For 14 crystals of space group P4/mmm that contain cobalt, the density of states near the Fermi level, density and minimum optical phonon frequency were calculated with r2SCAN using VASP, and the results are gathered in the following table.

| crystal | DOS within 0.2 eV of the Fermi level (states/eV per atom) | density (g/cm³) | min. optical phonon at Γ (cm⁻¹) |
|---|---|---|---|
| TaCo2Ir | 0.632 | 15.84 | 128 |
| NbCo2Ir | 0.660 | 13.01 | 152 |
| TiCo2Ir | 0.947 | 12.10 | 167 |
| TaAlCo2 | 0.651 | 10.76 | 145 |
| CoNi | 0.693 | 9.20 | 190 |
| NbAlCo2 | 0.672 | 7.86 | 169 |
| Al2CoRh | 0.252 | 7.28 | 177 |
| CoPtSi4 | 0.194 | 7.20 | 136 |
| Al4CoIr | 0.343 | 6.29 | 130 |
| Al4CoPt | 0.434 | 6.25 | 112 |
| Al2CoCu | 0.446 | 6.08 | 157 |
| CoPdSi4 | 0.208 | 5.48 | 149 |
| CoNiSi4 | 0.173 | 5.04 | 192 |
| Al3Co | 0.404 | 4.23 | 121 |

The highest density in the table is found for TaCo2Ir, namely 15.84 g/cm³, and the lowest for Al3Co, namely 4.23 g/cm³. The density and the density of states near the Fermi level broadly move together in this set, so that crystals with a higher density mostly show a higher density of states near the Fermi level as well. TaCo2Ir runs against this tendency: its density of 15.84 g/cm³ is higher than that of CoNi (9.20 g/cm³), yet its density of states near the Fermi level, 0.632 states/eV per atom, is lower than the 0.693 states/eV per atom found for CoNi. The mean density is 11.81 g/cm³ among the 4 crystals that contain iridium and 6.94 g/cm³ among those that do not. A steady rise in the density is found along CoNiSi4 5.04 g/cm³, CoPdSi4 5.48 g/cm³, CoPtSi4 7.20 g/cm³, where one element is exchanged for the next one down its group.